**Crystals of space group P-6m2 that contain nitrogen: calculated formation energy, density and mean nearest-neighbour distance**

The formation energy, density and mean nearest-neighbour distance in this table belong to 7 crystals of space group P-6m2 that contain nitrogen and result from calculations with PBE in VASP. The column with the mean atomic mass follows from the formula and does not depend on the calculations.

```
crystal	mean atomic mass (u)	formation energy (eV/atom)	density (g/cm³)	mean nearest-neighbour distance (Å)
Ba6Bi2PN	128.7	-0.803	5.43	3.05
Lu2ZrS2N2	76.2	-1.476	6.96	2.43
HfInN2F	68.1	-0.834	7.89	2.14
HfGaN2F	59.0	-1.161	7.88	1.99
HfAlN2F	50.5	-1.570	7.18	1.94
TiNb3N4	47.8	-1.239	7.45	2.21
Na6BiN	45.1	0.079	2.98	2.73
```

You can see a tendency for the density to be lower where the mean nearest-neighbour distance is larger. HfInN2F and HfAlN2F go against the tendency. The mean nearest-neighbour distance of HfInN2F is larger (2.14 Å, compared with 1.94 Å), and still its density is higher: 7.89 g/cm³ compared with 7.18 g/cm³. Ba6Bi2PN has the largest mean nearest-neighbour distance in the table, 3.05 Å, and HfAlN2F has the smallest, 1.94 Å. Only one element changes in HfAlN2F 1.94 Å, HfGaN2F 1.99 Å, HfInN2F 2.14 Å, moving down its group, and each step raises the mean nearest-neighbour distance. Volumes from PBE tend to come out a little too large, which makes the densities a little too low.